For a first look at point defects in crystals that contain nitrogen, the table shows the defect formation energy and density of states near the Fermi level of 16 of them, as calculated with PBEsol in Quantum ESPRESSO 7.5.

| crystal | crystal structure | defect | defect formation energy (eV) | DOS within 0.4 eV of the Fermi level (states/eV per atom) |
|---|---|---|---|---|
| Zr3N2 | R-3c | N interstitial, cell of 31 atoms | -3.439 | 0.406 |
| TaWN2 | P-6m2 | W vacancy, −1.2% biaxial strain in the (0001) plane, cell of 35 atoms | -1.748 | 0.225 |
| ZrNb2CN2 | I4/mmm | N-on-C antisite, cell of 30 atoms | -1.693 | 0.411 |
| TaNbN | P31m | N interstitial, cell of 28 atoms | -1.592 | 0.435 |
| AlGaAsN | R3m | As vacancy, cell of 27 atoms | -0.636 | 0.137 |
| HfTi2N3 | P-3m1 | Hf-on-Ti antisite, cell of 24 atoms | 0.169 | 0.347 |
| TiN | NiAs type | Ti vacancy, cell of 47 atoms | 1.072 | 0.355 |
| AlGa3As2N2 | Cmm2 | As-on-Ga antisite (site 1 of 2), cell of 32 atoms | 1.272 | 0.099 |
| Ti4CN3 | R-3m | C-on-N antisite (site 2 of 2), cell of 32 atoms | 1.836 | 0.342 |
| ZrHf2TiN4 | P2/m | Ti vacancy, cell of 31 atoms | 2.668 | 0.297 |
| ZrHf5N6 | P2/m | Hf vacancy (site 1 of 3), cell of 23 atoms | 2.708 | 0.249 |
| Nb4CN3 | P-3m1 | N vacancy (site 2 of 2), cell of 31 atoms | 2.902 | 0.330 |
| Hf3C2N | Immm | N vacancy, cell of 29 atoms | 3.659 | 0.191 |
| ZrHfN2 | P-6m2 | Hf vacancy, cell of 35 atoms | 4.378 | 0.262 |
| WMo3N4 | P-6m2 | B interstitial, cell of 33 atoms | 4.843 | 0.435 |
| Zr2AlN | P6_3/mmc | Al-on-N antisite, cell of 32 atoms | 7.541 | 0.402 |

- The N interstitial in Zr3N2 and the Al-on-N antisite in Zr2AlN have nearly the same density of states near the Fermi level (0.406 states/eV per atom and 0.402 states/eV per atom), but clearly different values of the defect formation energy: -3.439 eV and 7.541 eV.
- In this table, the density of states near the Fermi level and the defect formation energy are not related in any clear way.
- On average, the density of states near the Fermi level is 0.213 states/eV per atom for the 3 crystals that contain aluminium and 0.330 states/eV per atom for the remaining ones.

For these defect energies, the defects are neutral and the atoms are exchanged with the pure elements.